Maximum atomic spin moments in crystals of three elements, calculated values

For 13 crystals of three elements, the table gives the maximum atomic spin moments as calculated with optB88-vdW using VASP. Before these calculations, the structures had been relaxed with PBEsol. Unlike the other columns, the mean atomic mass follows directly from the formula.

```
crystal    structure  mean atomic mass (u)  max. spin moment of an atom (μB)
MnMo6Se8         R-3                    84                             4.076
Mn2ZnS3         Immm                    45                             3.820
MnBe2Co      Heusler                    33                             2.547
Zr5CrN6         Pmmm                    49                             2.518
Fe2PtRu       P4/mmm                   102                             2.444
NbVO4          I-4m2                    35                             1.652
MnCrB2         I-4m2                    32                             1.544
AlCo2Cu2        Imm2                    54                             1.424
LaCrGe3     P6_3/mmc                    82                             1.361
VNF             Cmmm                    28                             0.881
ScMnCo          Imma                    53                             0.880
Ni3Pd2Pt3       P4mm                   122                             0.708
LaNi4Cu        P-6m2                    73                             0.157
```

Sorting the table by mean atomic mass leaves the maximum atomic spin moment without a clear pattern.